The following table lists 11 films with (001) faces together with their electron affinity and band gap, values that were obtained from PBEsol calculations carried out in VASP.

```json
[
  {"crystal": "LiI(001)", "crystal structure": "–", "film": "15 Å, Li at the surface", "electron affinity (eV)": 1.736, "band gap (eV)": 4.2},
  {"crystal": "Cs2NaAgCl4(001)", "crystal structure": "–", "film": "11 Å, Na at the surface", "electron affinity (eV)": 2.177, "band gap (eV)": 3.2},
  {"crystal": "ScN(001)", "crystal structure": "rock salt", "film": "4.5 Å", "electron affinity (eV)": 2.995, "band gap (eV)": 0.4},
  {"crystal": "CsBSe3(001)", "crystal structure": "P2_1/c", "film": "11.8 Å", "electron affinity (eV)": 3.090, "band gap (eV)": 1.5},
  {"crystal": "Si(001)", "crystal structure": "diamond", "film": "21.7 Å, H-capped", "electron affinity (eV)": 4.082, "band gap (eV)": 0.7},
  {"crystal": "Na3SbS4(001)", "crystal structure": "I-43m", "film": "17.8 Å", "electron affinity (eV)": 4.196, "band gap (eV)": 1.9},
  {"crystal": "PtS2(001)", "crystal structure": "Pnnm", "film": "7.4 Å", "electron affinity (eV)": 4.381, "band gap (eV)": 0.3},
  {"crystal": "PtI2(001)", "crystal structure": "P2_1/c", "film": "6.7 Å", "electron affinity (eV)": 5.163, "band gap (eV)": 0.3},
  {"crystal": "SnSO(001)", "crystal structure": "P2_13", "film": "5.7 Å", "electron affinity (eV)": 5.453, "band gap (eV)": 0.6},
  {"crystal": "La5Bi5S2O18(001)", "crystal structure": "–", "film": "10 Å, S at the surface", "electron affinity (eV)": 5.582, "band gap (eV)": 0.3},
  {"crystal": "AgIO4(001)", "crystal structure": "I4_1/a", "film": "5.8 Å", "electron affinity (eV)": 6.808, "band gap (eV)": 0.2}
]
```

Of all the crystals listed, LiI(001) shows the largest band gap (4.2 eV), while the smallest band gap belongs to AgIO4(001) (0.2 eV). The electron affinity and the band gap tend to run in opposite directions here: a larger electron affinity usually goes together with a smaller band gap. Na3SbS4(001) runs against this tendency: its electron affinity of 4.196 eV is larger than that of ScN(001) (2.995 eV), yet its band gap, 1.9 eV, is larger than the 0.4 eV found for ScN(001). A further exception is found for SnSO(001) and PtS2(001). Of the two, SnSO(001) has the larger electron affinity (5.453 eV against 4.381 eV), yet its band gap of 0.6 eV is larger than the 0.3 eV of PtS2(001). For the 3 crystals that contain oxygen, the band gap averages 0.4 eV, whereas for the remaining crystals it averages 1.6 eV.